**Point defects in crystals that contain zinc: change in volume per atom and distance to the site's neighbours**

For 13 point defects in crystals that contain zinc, the table gives the change in volume per atom and distance to the site's neighbours obtained from rigid-ion Morse calculations in LAMMPS.

| crystal | crystal structure | defect | change in volume (%) | mean distance to neighbours (Å) |
|---|---|---|---|---|
| TiZnO3 | R3c | Zr-doped, cell of 40 atoms | 1.9 | 2.0575 |
| TiZn2O4 | P4_322 | Zr-doped, cell of 28 atoms | 2.5 | 2.0682 |
| Mg3Zn5O8 | Amm2 | 10% Ni | 0.1 | 1.9758 |
| Zn2GeSnO6 | R3 | Si-doped, cell of 40 atoms | -0.8 | 1.8637 |
| MgZn3O4 | Amm2 | Mn-doped, cell of 32 atoms | 1.1 | 2.0680 |
| MgZnO2 | P-4m2 | Mn-doped, cell of 32 atoms | 1.1 | 2.0674 |
| ZnAl2O4 | spinel | Co-doped, cell of 28 atoms | 0.1 | 1.9364 |
| Zn2SiSnO6 | P2_1/c | Ge-doped, cell of 40 atoms | 1.0 | 1.8861 |
| MgZn2O3 | Imm2 | 25% Mn | 3.0 | 2.0659 |
| ZnO | wurtzite | Co-doped, cell of 48 atoms | 0.1 | 1.9812 |
| ZnGeO3 | Pnma | Si-doped, cell of 40 atoms | -0.9 | 1.8426 |
| MgZnGe2O6 | R3 | Si-doped, cell of 40 atoms | -0.9 | 1.8425 |
| Mg2Zn3O5 | R3m | 11.1% Mn | 1.2 | 2.0652 |

The distance to the site's neighbours and the change in volume per atom tend to rise together: crystals with a larger distance to the site's neighbours mostly show a larger change in volume per atom. The tendency does not hold for Mn-doped MgZn3O4 and Zr-doped TiZnO3. Of the two, Mn-doped MgZn3O4 has the larger distance to the site's neighbours (2.0680 Å against 2.0575 Å), while its change in volume per atom is smaller: 1.1 % against 1.9 %. A further case runs counter to this pattern. Of the two, Mg3Zn5O8 with 10% Ni has the larger distance to the site's neighbours (1.9758 Å, against 1.8861 Å for Ge-doped Zn2SiSnO6), and still its change in volume per atom is smaller, with 0.1 % compared with 1.0 %. With a distance to the site's neighbours of 2.0659 Å for MgZn2O3 with 25% Mn and 2.0652 Å for Mg2Zn3O5 with 11.1% Mn, the two are almost alike in this respect, while their changes in volume per atom of 3.0 % and 1.2 % differ clearly.